## Calculated density and volume per atom of crystals that contain palladium

The following values of density and volume per atom were obtained from HSE06 calculations in the unnamed plane-wave code for 17 crystals that contain palladium. The mean atomic mass is given by the formula of each crystal and does not come from the calculations.

| crystal | density (g/cm³) | volume per atom (Å³) | mean atomic mass (u) |
|---|---|---|---|
| NiPdSi4 (P4/mmm) | 5.3 | 14.4 | 46.24 |
| CaPd4O8 (R-3m) | 5.4 | 14.1 | 45.67 |
| Sr2PdO3 (Immm) | 6.1 | 15.0 | 54.94 |
| PdPtSi4 (Fdd2) | 7.3 | 15.7 | 68.97 |
| SrPd2Ge2 (I4/mmm) | 7.4 | 20.0 | 89.14 |
| CuPdO2 (R-3m) | 7.5 | 11.1 | 50.49 |
| CoPdO2 (R-3m) | 8.1 | 10.2 | 49.34 |
| Cu7Pd (Fm-3m) | 9.2 | 12.4 | 68.91 |
| NiPdB (P4/mbm) | 9.5 | 10.2 | 58.64 |
| AlPd3 (I4/mcm) | 9.9 | 14.6 | 86.56 |
| NiAgPd4Sn2 (Pmmm) | 10.9 | 15.8 | 103.71 |
| AgPd (Pmmn) | 11.0 | 16.2 | 107.15 |
| AgPd3 (I4/mmm) | 11.4 | 15.6 | 106.78 |
| NbPd7 (I4/mmm) | 11.5 | 15.1 | 104.73 |
| Pd5Mo (P-62m) | 11.8 | 14.7 | 104.68 |
| InAuPd2 (P4/mmm) | 13.1 | 16.6 | 131.16 |
| Pd5Pt3 (R-3m) | 15.6 | 14.9 | 139.67 |

The mean volume per atom is 12.6 Å³ for the 4 crystals that contain oxygen and 15.1 Å³ for the others. Crystals with a higher mean atomic mass tend to have a larger volume per atom as well. The tendency does not hold for every pair. For Pd5Pt3, the mean atomic mass is higher than for SrPd2Ge2 (139.67 u and 89.14 u), but the volume per atom is smaller (14.9 Å³ and 20.0 Å³).